Calculated values of ionisation energy, minimum direct gap and electron affinity for 15 films with (0001) faces are given below. All runs used PBE in CP2K 2026.2. Geometry: relaxed with PBEsol prior to the calculations recorded here.

| crystal | crystal structure | film | ionisation energy (eV) | minimum direct gap (eV) | electron affinity (eV) |
|---|---|---|---|---|---|
| In2O3(0001) | R-3c | 9.7 Å | 6.573 | 1.46 | 5.1 |
| SnO2(0001) | P3_221 | 6.3 Å | 7.711 | 1.63 | 6.2 |
| Sc2O3(0001) | P-3m1 | 16.6 Å | 6.982 | 4.06 | 3.3 |
| Ge(0001) | P6_3/mmc | 13.1 Å, H-capped | 4.310 | 0.22 | 4.1 |
| Ga2O3(0001) | R-3c | 6.7 Å | 7.293 | 3.18 | 4.2 |
| MgTiO3(0001) | R-3 | 13.9 Å | 5.869 | 3.60 | 2.3 |
| LaCl3(0001) | P6_3/m | 4.3 Å | 8.346 | 5.30 | 3.1 |
| Li3Bi(0001) | P6_3/mmc | 16.9 Å | 2.969 | 1.00 | 2.4 |
| AlGaO3(0001) | R-3 | 17.7 Å | 6.677 | 3.83 | 2.8 |
| Mg2Pt3O8(0001) | R-3m | 4.8 Å | 4.326 | 1.67 | 2.7 |
| SiO2(0001) | P3_221 | 9.1 Å | 8.434 | 4.04 | 4.4 |
| Sn3N4(0001) | P6_3/m | 3.4 Å | 6.278 | 1.34 | 5.1 |
| GaInO3(0001) | R-3 | 14.1 Å | 6.259 | 1.75 | 4.5 |
| LiNbO3(0001) | R-3 | 14.2 Å | 6.910 | 3.99 | 2.9 |
| GeO2(0001) | P3_221 | 19.0 Å | 8.367 | 3.54 | 5.0 |

The minimum direct gap was largest for LaCl3(0001) (5.30 eV) and smallest for Ge(0001) (0.22 eV). Crystals with a higher ionisation energy mostly had a larger minimum direct gap as well.

SnO2(0001) and MgTiO3(0001) were one exception. Although SnO2(0001) had the higher ionisation energy (7.711 eV, against 5.869 eV for MgTiO3(0001)), its minimum direct gap of 1.63 eV was smaller than the 3.60 eV of MgTiO3(0001). The minimum direct gap of In2O3(0001) (1.46 eV) differed clearly from that of AlGaO3(0001) (3.83 eV), even though their ionisation energy was nearly equal (6.573 eV and 6.677 eV).